Listed here are 12 films with (110) faces with their surface energy and mean nearest-neighbour distance. The values come from calculations with MEAM, run in LAMMPS 22 Jul 2025.

```
crystal     crystal structure    film  surface energy (J/m²)  mean nearest-neighbour distance (Å)
Mo(110)                   bcc  17.6 Å                    2.8                                2.725
FeCo(110)           CsCl type  12.1 Å                    2.5                                2.446
Nb(110)                   bcc   9.4 Å                    2.3                                2.673
Ni(110)                   fcc  18.4 Å                    2.2                                2.468
Co2Pd(110)             I4/mmm   5.5 Å                    2.2                                2.468
Co3Pd(110)               Pmmm   6.2 Å                    2.0                                2.476
AlN(110)          zinc blende  14.0 Å                    1.8                                1.880
AlCo(110)           CsCl type  10.1 Å                    1.8                                2.422
Pd(110)                   fcc  11.1 Å                    1.7                                2.683
NiCu(110)              P4/mmm  14.0 Å                    1.6                                2.496
CuPd(110)           CsCl type   6.3 Å                    1.5                                2.506
NiCu5(110)               C2/m   9.8 Å                    1.5                                2.496
```

In this set, the mean nearest-neighbour distance does not follow the surface energy in any recognizable way. Between AlN(110), at 1.880 Å, and Mo(110), at 2.725 Å, lie all other mean nearest-neighbour distances of the table.